Volumes per atom of crystals of space group P3

The following table collects calculated volumes per atom for 9 crystals of space group P3. We obtain them with MACE-MPA-0 in MACE 0.3.16. Unlike the other columns, the mean atomic mass comes from the formula alone, not from the calculations.

```
crystal     mean atomic mass (u)  volume per atom (Å³)
Si3GeO8                       24                16.754
Si3C                          24                14.964
Na6S5O                        26                22.652
SiGe2SnO8                     35                19.002
Ba2Al3InO8                    43                16.536
GeSn3O8                       46                23.218
LaYBr3Cl3                     72                29.062
Ta2NbN3                       83                11.268
Pd6SiGe2                      90                15.202
```

Of all entries, LaYBr3Cl3 has the largest volume per atom, at 29.062 Å³, and Ta2NbN3 the smallest volume per atom, at 11.268 Å³. The data give no clear link between the volume per atom and the mean atomic mass.